### Computed Debye temperature and elastic constant C13 for a set of crystals of three elements

Using PBEsol as implemented in VASP, we computed the Debye temperature and elastic constant C13 of 16 crystals of three elements, and the table shows them side by side.

| crystal | structure | elastic Debye temperature (K) | C13 (GPa) |
|---|---|---|---|
| NaPF6 | R-3 | 256.6 | 9.2 |
| Y3Mg2Sn | P-3m1 | 277.2 | 18.4 |
| Zn3HgTe4 | P3m1 | 191.6 | 28.4 |
| Zn2SeS | R3m | 308.9 | 42.6 |
| Si5GeSn2 | P-42m | 391.6 | 50.0 |
| Y3Zn2Cu | P4/mmm | 286.2 | 51.2 |
| ZrHfB2 | P4/mmm | 437.5 | 61.5 |
| Al2AsP | R-3m | 457.9 | 70.8 |
| ZrTaB2 | P4/mmm | 526.4 | 79.0 |
| LiTiO2 | P4/mmm | 908.8 | 81.1 |
| Sc5InN6 | P-3m1 | 772.6 | 101.1 |
| HfGe5N8 | R-3m | 650.7 | 105.0 |
| ZrTiC2 | P4/mmm | 790.4 | 107.8 |
| InCuO2 | R-3m | 336.2 | 108.9 |
| Sc2AlN3 | I4/mmm | 943.6 | 130.0 |
| Nb2CuRu | P4/mmm | 321.5 | 189.3 |

Across the table, elastic constants C13 run from 9.2 GPa for NaPF6 to 189.3 GPa for Nb2CuRu. In most rows, elastic constant C13 and Debye temperature move together: a higher elastic constant C13 usually comes with a higher Debye temperature. The rule does not hold for every pair. Nb2CuRu has a higher elastic constant C13 than LiTiO2 (189.3 GPa against 81.1 GPa), yet a lower Debye temperature (321.5 K against 908.8 K).